The table holds calculated density and volume per atom of 11 crystals that contain antimony. Method: PBEsol. Program: Quantum ESPRESSO 7.5. The column for mean atomic mass is not a result of the calculations. It is taken from the formula.

| crystal | structure | density (g/cm³) | mean atomic mass (u) | volume per atom (Å³) |
|---|---|---|---|---|
| AlIn2Sb3 | Imm2 | 5.29 | 104 | 32.6 |
| AlGa5Sb6 | P3m1 | 5.36 | 92 | 28.5 |
| K3TaNbSbO9 | Amm2 | 5.76 | 44 | 12.6 |
| GaIn7Sb2As6 | Pm | 5.61 | 98 | 29.0 |
| GaInSbAs | Pmm2 | 5.59 | 95 | 28.3 |
| AlGa2InSb4 | Cm | 5.30 | 96 | 30.1 |
| AlGa2Sb2As | P3m1 | 5.04 | 81 | 26.6 |
| In4SbAs2P | R3m | 5.46 | 95 | 29.0 |
| SrCaCd4Sb4 | P-3m1 | 6.16 | 106 | 28.7 |
| AlSbP2 | P-4m2 | 3.58 | 53 | 24.4 |
| NaMnSb | P4/nmm | 4.81 | 67 | 23.0 |

Sorted by volume per atom, the crystals show a mostly rising mean atomic mass. A crystal with a larger volume per atom usually has a higher mean atomic mass. Compare AlGa2InSb4 and SrCaCd4Sb4. For AlGa2InSb4, the volume per atom is 30.1 Å³, for SrCaCd4Sb4 it is 28.7 Å³. So the volume per atom of AlGa2InSb4 is larger. But the mean atomic mass of AlGa2InSb4, 96 u, is lower than that of SrCaCd4Sb4, 106 u. AlIn2Sb3 has the largest volume per atom in the table, 32.6 Å³. The smallest volume per atom belongs to K3TaNbSbO9, with 12.6 Å³. Split the table by whether the crystals contain indium. The 5 that do have a mean volume per atom of 29.8 Å³. The others have a mean of 24.0 Å³.